The table lists the maximum atomic spin moment and maximum gap near the Fermi level of 7 point defects in crystals that contain zirconium, calculated with WC in SIESTA 5.4.2. Prior relaxation of the structures used PBE.

| crystal | crystal structure | defect | max. spin moment of an atom (μB) | max. gap near the Fermi level (eV) |
|---|---|---|---|---|
| ZrHfGe2O8 | I-4 | Al-doped, cell of 24 atoms | 0.127 | 3.723 |
| Zr2SiGeO8 | I-4 | Zr vacancy (site 1 of 2), cell of 23 atoms | 0.599 | 3.236 |
| Zr3HfO8 | I-42m | Zr vacancy (site 1 of 2), cell of 23 atoms | 0.607 | 3.568 |
| ZrHfO4 | Pban | Zr vacancy, cell of 23 atoms | 0.695 | 3.106 |
| ZrO2 | Ccce | Nb-doped, +1.5% biaxial strain in the (110) plane, cell of 24 atoms | 0.760 | 3.119 |
| Zr4HfO10 | I4/m | Nb-doped, cell of 60 atoms | 0.788 | 2.474 |
| ZrTiO4 | P2_1 | V-doped, cell of 24 atoms | 0.954 | 1.647 |

- The largest maximum gap near the Fermi level belongs to Al-doped ZrHfGe2O8 (3.723 eV), the smallest to V-doped ZrTiO4 (1.647 eV).
- In most cases, the maximum atomic spin moment is smaller where the maximum gap near the Fermi level is larger.
- The trend does not hold for the Zr vacancy in Zr3HfO8 and the Zr vacancy in Zr2SiGeO8. Although the maximum gap near the Fermi level of the Zr vacancy in Zr3HfO8 is larger (3.568 eV versus 3.236 eV), its maximum atomic spin moment, 0.607 μB, is larger than that of the Zr vacancy in Zr2SiGeO8, 0.599 μB.